Defect formation energy, maximum atomic spin moment, maximum shift of a host atom and outward shift of the neighbours for a set of point defects in crystals that contain indium

Here we collect calculated values of the defect formation energy, maximum atomic spin moment, maximum shift of a host atom and outward shift of the neighbours for 8 point defects in crystals that contain indium. Every value comes from r2SCAN calculations run in VASP.

```
crystal    crystal structure                                             defect  defect formation energy (eV)  max. spin moment of an atom (μB)  max. shift of a host atom (Å)  mean outward shift of neighbours (Å)
Al5InAs5P                 Cm         As vacancy (site 1 of 5), cell of 35 atoms                          3.94                             0.073                          0.739                                 −0.20
AlIn5As6                P3m1         As vacancy (site 3 of 6), cell of 35 atoms                          3.88                             0.074                          0.818                                 −0.11
KInTe2                I4/mcm                 K-on-In antisite, cell of 32 atoms                          1.48                             0.176                          0.487                                  0.45
In2Se3                  P6_1  Se-on-In antisite (4-fold site), cell of 30 atoms                          4.51                             0.297                          0.124                                  0.03
MgAlInO4                Imma                       In vacancy, cell of 27 atoms                          8.58                             0.446                          0.109                                  0.07
InN              zinc blende                       In vacancy, cell of 31 atoms                          6.16                             0.492                          0.242                                  0.24
GaInN2                  P3m1                       In vacancy, cell of 35 atoms                          6.07                             0.574                          0.197                                  0.06
AlIn2N3                 P3m1                       Al vacancy, cell of 23 atoms                          7.92                             0.579                          0.387                                  0.37
```

- There is a tendency, rather than a strict rule, for a higher defect formation energy to accompany a larger maximum atomic spin moment.
- One case running against this is the As vacancy in Al5InAs5P, whose defect formation energy (3.94 eV) exceeds that of the K-on-In antisite in KInTe2 (1.48 eV) while its maximum atomic spin moment (0.073 μB) is smaller than that of the K-on-In antisite in KInTe2 (0.176 μB).
- For the maximum atomic spin moment, the extremes are the Al vacancy in AlIn2N3 (0.579 μB) and the As vacancy in Al5InAs5P (0.073 μB), the former being the largest and the latter the smallest.
- The mean maximum atomic spin moment is 0.548 μB among the 3 crystals that contain nitrogen and 0.213 μB among those that do not.